Results for films with (11-20) faces: electron affinity, ionisation energy and minimum direct gap

The table gives electron affinity, ionisation energy and minimum direct gap for 11 films with (11-20) faces, calculated with vdW-DF-cx in SIESTA. Crystal structures were relaxed with PBEsol before these calculations.

| crystal | crystal structure | film | electron affinity (eV) | ionisation energy (eV) | minimum direct gap (eV) |
|---|---|---|---|---|---|
| LiNbO3(11-20) | R3c | 7.7 Å | 4.27 | 7.075 | 2.8 |
| LiAlS2(11-20) | R3m | 9.4 Å | 3.89 | 5.881 | 2.3 |
| CdPbSeS(11-20) | R3m | 6.1 Å | 3.03 | 5.116 | 2.1 |
| AlInO3(11-20) | R3c | 10.3 Å | 4.82 | 6.663 | 1.8 |
| Ga2BiAs(11-20) | R3m | 4.2 Å | 3.49 | 4.654 | 1.5 |
| Al2AsP(11-20) | R3m | 15.8 Å | 4.33 | 5.365 | 1.5 |
| AlAuTe2(11-20) | R3m | 8.9 Å | 3.79 | 5.159 | 1.5 |
| Mg3P2(11-20) | P-3m1 | 6.2 Å | 3.76 | 4.506 | 0.7 |
| SnPbSeS(11-20) | R3m | 6.3 Å | 3.87 | 4.239 | 0.7 |
| Ga2PN(11-20) | R3m | 5.3 Å | 4.39 | 5.082 | 0.7 |
| In5SbP4(11-20) | R3m | 6.4 Å | 4.48 | 4.975 | 0.5 |

LiNbO3(11-20) has the highest ionisation energy in the table, at 7.075 eV, and SnPbSeS(11-20) the lowest, at 4.239 eV. As a rule, though with exceptions, a crystal with a higher ionisation energy here also has a larger minimum direct gap. Al2AsP(11-20) and CdPbSeS(11-20) are an exception. The ionisation energy of Al2AsP(11-20), 5.365 eV, exceeds that of CdPbSeS(11-20), 5.116 eV, yet the minimum direct gap of Al2AsP(11-20) is smaller: 1.5 eV against 2.1 eV. Ga2PN(11-20) is another exception. It has the higher ionisation energy (5.082 eV against 4.654 eV for Ga2BiAs(11-20)), yet its minimum direct gap is smaller, at 0.7 eV against 1.5 eV. CdPbSeS(11-20) and Ga2PN(11-20) have nearly the same ionisation energy (5.116 eV and 5.082 eV) but clearly different minimum direct gap: 2.1 eV against 0.7 eV.